### Computed birefringence, refractive index and static permittivity for crystals of space group P6_3/mmc

The table lists the birefringence, refractive index and static permittivity of 8 crystals of space group P6_3/mmc. All values were calculated with PBEsol in VASP 6.6.1.

```
crystal	birefringence, extraordinary less ordinary index	long-wavelength refractive index	static relative permittivity
CsZnBr3	0.068	1.910	10.60
LaAgO2	-0.073	2.217	11.74
YAgO2	-0.085	2.261	10.61
AlCuO2	-0.348	2.377	9.52
ScGaO3	-0.076	2.195	42.69
ScAgO2	-0.127	2.464	13.23
LaCuO2	-0.113	2.217	12.32
K3Mo2IO7	0.015	1.774	11.83
```

- Ordering the crystals by rising birefringence puts them roughly in order of falling refractive index.
- Compare CsZnBr3 and K3Mo2IO7. The birefringence is 0.068 for CsZnBr3 and 0.015 for K3Mo2IO7, so CsZnBr3 has the higher birefringence. Still, its refractive index of 1.910 is higher than the 1.774 of K3Mo2IO7.
- CsZnBr3 has the highest birefringence in the table, at 0.068. AlCuO2 has the lowest birefringence, at -0.348.